## Calculated volume per atom and formation energy of crystals of space group P3

This report covers 14 crystals of space group P3. For each of them I calculated the volume per atom and formation energy with PBE+U in VASP, and the table gives the values.

| crystal | volume per atom (Å³) | formation energy (eV/atom) |
|---|---|---|
| NiI3O9 | 15.1 | -0.80 |
| Tl14Fe2O9 | 23.6 | -0.83 |
| MnAg2I6O18 | 16.7 | -0.86 |
| Na11Mn2Tl3O9 | 17.6 | -1.41 |
| Na14MnNiO9 | 14.6 | -1.49 |
| Na14MnFeO9 | 15.0 | -1.50 |
| Na14MnCoO9 | 14.6 | -1.51 |
| Li14MnCoO9 | 9.5 | -2.00 |
| Nd3Fe5GeO14 | 13.2 | -2.46 |
| Y3Fe5GeO14 | 12.6 | -2.48 |
| La3Fe5SiO14 | 13.3 | -2.65 |
| Y3Cr5GeO14 | 12.4 | -2.71 |
| Y2CrAg3F12 | 13.0 | -2.96 |
| DyYMn2O6 | 12.9 | -3.07 |

I see a general tendency for a larger volume per atom to go with a higher formation energy. The trend fails for Y2CrAg3F12 and Li14MnCoO9. Y2CrAg3F12 leads in volume per atom, 13.0 Å³ to 9.5 Å³, and yet its formation energy of -2.96 eV/atom is lower than the -2.00 eV/atom of Li14MnCoO9. I find the largest volume per atom for Tl14Fe2O9, at 23.6 Å³, and the smallest volume per atom for Li14MnCoO9, at 9.5 Å³.